# Computed work function and density of states near the Fermi level for films with (001) faces

For 15 films with (001) faces, work function and density of states near the Fermi level were calculated with LDA, using SIESTA. The results are tabulated below. The crystal structures used here had been relaxed with PBE.

| crystal | crystal structure | film | work function (eV) | DOS within 0.2 eV of the Fermi level (states/eV per atom) |
|---|---|---|---|---|
| TiNbN2(001) | I4_1/amd | 6.5 Å | 3.1 | 0.548 |
| Nb3Mo4(001) | C2/m | 7.1 Å | 3.4 | 1.048 |
| NiGe(001) | Pnma | 8.8 Å | 4.6 | 0.523 |
| HfP(001) | rock salt | 15.7 Å | 4.0 | 0.405 |
| Mg3Ru2(001) | P4_132 | 7.0 Å | 3.5 | 0.528 |
| AlCu3(001) | Pmmn | 9.1 Å | 4.7 | 0.315 |
| PtRu2(001) | Immm | 12.4 Å | 4.4 | 1.472 |
| TiGe2(001) | Fddd | 6.6 Å | 4.2 | 1.080 |
| TiNiSi(001) | Pnma | 3.5 Å | 3.8 | 1.171 |
| ZrC(001) | rock salt | 14.1 Å | 4.2 | 0.135 |
| CoNiSiGe(001) | P2_1 | 4.6 Å | 4.7 | 0.756 |
| Al2Ga(001) | I4/mmm | 17.6 Å | 4.2 | 0.402 |
| NiSi(001) | Pnma | 8.4 Å | 4.6 | 0.506 |
| ZrTe(001) | Pnma | 7.0 Å | 4.0 | 0.898 |
| TaNbW2(001) | C2/c | 6.9 Å | 4.6 | 1.009 |

Sorting by density of states near the Fermi level gives no recognisable pattern in work function. NiGe(001) and Mg3Ru2(001) have nearly the same density of states near the Fermi level (0.523 states/eV per atom, 0.528 states/eV per atom) but clearly different work function (4.6 eV, 3.5 eV).